## Calculated maximum atomic spin moment and gap between filled and empty levels of bismuth-doped crystals that contain oxygen

Calculated values of maximum atomic spin moment and gap between filled and empty levels for 7 bismuth-doped crystals that contain oxygen are collected in the table. All calculations used LDA and were run in CP2K. All structures were first relaxed with PBEsol and then used for these calculations.

```
crystal   crystal structure                                                             defect  max. spin moment of an atom (μB)  gap between filled and empty levels (eV)
MnGeO3                  R-3                                         Bi-doped, cell of 40 atoms                             4.681                                      0.00
TiMnO3                  R3c                                         Bi-doped, cell of 40 atoms                             4.478                                      0.00
KAlGeO4                P31c                                         Bi-doped, cell of 42 atoms                             0.246                                      0.46
ZrTiO4                I-4m2  Bi-doped, −1% biaxial strain in the (001) plane, cell of 30 atoms                             0.240                                      0.13
Sc2Ge2O7               C2/m                                         Bi-doped, cell of 33 atoms                             0.236                                      0.44
ZnSnO3                 C2/m                                         Bi-doped, cell of 30 atoms                             0.221                                      0.00
TiGeO3                    –                                  Bi-doped, sheet, cell of 30 atoms                             0.144                                      0.04
```

The maximum atomic spin moment and the gap between filled and empty levels show no clear relation in this table. The smallest maximum atomic spin moment, 0.144 μB, belongs to Bi-doped TiGeO3, and the largest, 4.681 μB, to Bi-doped MnGeO3.